We calculated the density, mean nearest-neighbour distance and formation energy of 14 crystals of four elements. The method was MACE-MPA-0. The calculations ran in MACE. The mean atomic mass comes from the formula alone. No calculation was needed for it.

```
crystal,density (g/cm³),mean atomic mass (u),mean nearest-neighbour distance (Å),formation energy (eV/atom)
AlCdS2Cl (P2/m),3.32,48,2.47,-0.7842
Mg4Te2SeS (P4mm),4.02,58,2.66,-1.0342
La3AgSnS7 (P6_3),4.98,72,2.57,-1.5171
Cs2La2Sb2O (Imm2),5.52,115,2.89,-1.1107
Ga2Sb3AsN4 (Imm2),5.76,64,2.10,0.1631
V6Zn2SeC (P4/mmm),5.90,53,2.20,0.2556
CaLa2SnO6 (R-3),5.92,53,2.17,-2.9893
La2MgTiO6 (P4/mmm),6.06,45,2.09,-3.3162
ZrHf2NbO8 (Amm2),8.22,56,2.05,-3.3418
AlGaCoRu (P4mm),8.28,64,2.54,-0.4636
TiSnPb2O6 (P2_1/c),8.53,68,2.13,-1.9907
Hg5Te2SeS2 (I4mm),9.06,140,2.80,0.0069
HfMoCN (P3m1),11.00,75,2.21,-0.5757
TiIr3Ru3Mo (P4mm),14.60,128,2.71,-0.3128
```

Cs2La2Sb2O has the largest mean nearest-neighbour distance, with 2.89 Å. ZrHf2NbO8 has the smallest, with 2.05 Å. Crystals with a larger mean nearest-neighbour distance mostly have a higher mean atomic mass as well. Not every pair follows the trend. For AlCdS2Cl, the mean nearest-neighbour distance is 2.47 Å and the mean atomic mass is 48 u. For Ga2Sb3AsN4, they are 2.10 Å and 64 u. So AlCdS2Cl has the larger mean nearest-neighbour distance but the lower mean atomic mass. Compare Mg4Te2SeS with HfMoCN. The mean nearest-neighbour distance is 2.66 Å for Mg4Te2SeS and 2.21 Å for HfMoCN. Mg4Te2SeS thus has the larger mean nearest-neighbour distance. Its mean atomic mass is nevertheless lower, with 58 u versus 75 u. This is another exception.